For 12 crystals of space group P4/mmm, the density of states near the Fermi level, bulk modulus, mean nearest-neighbour distance and maximum zone-centre phonon frequency without LO shift were computed at the HSE06 level in the unnamed code and are listed here.

| crystal | DOS within 0.2 eV of the Fermi level (states/eV per atom) | bulk modulus (GPa) | mean nearest-neighbour distance (Å) | max. phonon at Γ, no LO shift (cm⁻¹) |
|---|---|---|---|---|
| Al3NiCu2 | 0.156 | 137 | 2.525 | 365.55 |
| Pt4SiGe | 0.197 | 212 | 2.473 | 389.84 |
| Al4GaCo5 | 0.227 | 205 | 2.436 | 449.73 |
| Pd4SiGe | 0.228 | 159 | 2.467 | 359.70 |
| ZrHf3N4 | 0.262 | 283 | 2.251 | 528.58 |
| GaAu5P | 0.283 | 116 | 2.684 | 162.80 |
| ScZnAu6 | 0.301 | 130 | 2.882 | 199.84 |
| In4NiPd | 0.310 | 89 | 2.694 | 181.47 |
| TiAlCu2 | 0.377 | 125 | 2.597 | 275.27 |
| In5Ag | 0.406 | 43 | 3.179 | 108.85 |
| NbAu3 | 0.458 | 165 | 2.888 | 198.65 |
| VMo7 | 0.497 | 281 | 2.693 | 295.42 |

At the top of the range for density of states near the Fermi level was VMo7 with 0.497 states/eV per atom. At the bottom was Al3NiCu2 with 0.156 states/eV per atom. As a tendency, a higher density of states near the Fermi level went with a larger mean nearest-neighbour distance in this table. ZrHf3N4 and Al3NiCu2 went against the tendency. The density of states near the Fermi level was higher for ZrHf3N4 (0.262 states/eV per atom) than for Al3NiCu2 (0.156 states/eV per atom), while the mean nearest-neighbour distance of ZrHf3N4 (2.251 Å) was smaller than that of Al3NiCu2 (2.525 Å). We saw the same kind of deviation for TiAlCu2 and ScZnAu6. Here TiAlCu2 showed the higher density of states near the Fermi level (0.377 states/eV per atom, compared with 0.301 states/eV per atom for ScZnAu6), but the mean nearest-neighbour distance computed for TiAlCu2, 2.597 Å, was smaller than the 2.882 Å computed for ScZnAu6.